## Elastic constant C33, minimum optical phonon frequency and elastic constant C13 across crystals of three elements

This table covers 10 crystals of three elements. Their elastic constant C33, minimum optical phonon frequency and elastic constant C13 were calculated in MACE at the MACE-MPA-0 level.

```
crystal   structure  C33 (GPa)  min. optical phonon at Γ (cm⁻¹)  C13 (GPa)
EuPdSb     P6_3/mmc      47.37                              −41       46.0
Sr3SiSe        P3m1      24.97                               39        6.3
SrTiO3          R3m     237.04                              105       55.7
Ge5SnN8        R-3m     388.40                              125       84.2
ScSb5O12       R-3m     190.58                             −169       63.6
Nb2WMo2      I4/mmm     487.14                               95      161.3
Er2ZnSi      P4/mmm     139.10                               57       60.1
Cu4SnAs        P4mm     150.40                               67       78.9
Ti2VC3       I4/mmm     609.08                              225      125.3
V3Zn8Pt      P4/mmm     178.18                               71      105.5
```

In this set, the minimum optical phonon frequency is highest for Ti2VC3 (225 cm⁻¹) and lowest for ScSb5O12 (−169 cm⁻¹). Looking across the table, minimum optical phonon frequency and elastic constant C33 mostly move together, a higher minimum optical phonon frequency usually meaning a higher elastic constant C33. Compare Er2ZnSi and ScSb5O12: Er2ZnSi has the higher minimum optical phonon frequency, 57 cm⁻¹ against −169 cm⁻¹, yet its elastic constant C33 of 139.10 GPa is lower than the 190.58 GPa found for ScSb5O12.

For the phonon table, negative values indicate imaginary frequencies, which tell us the structure is not stable in this arrangement.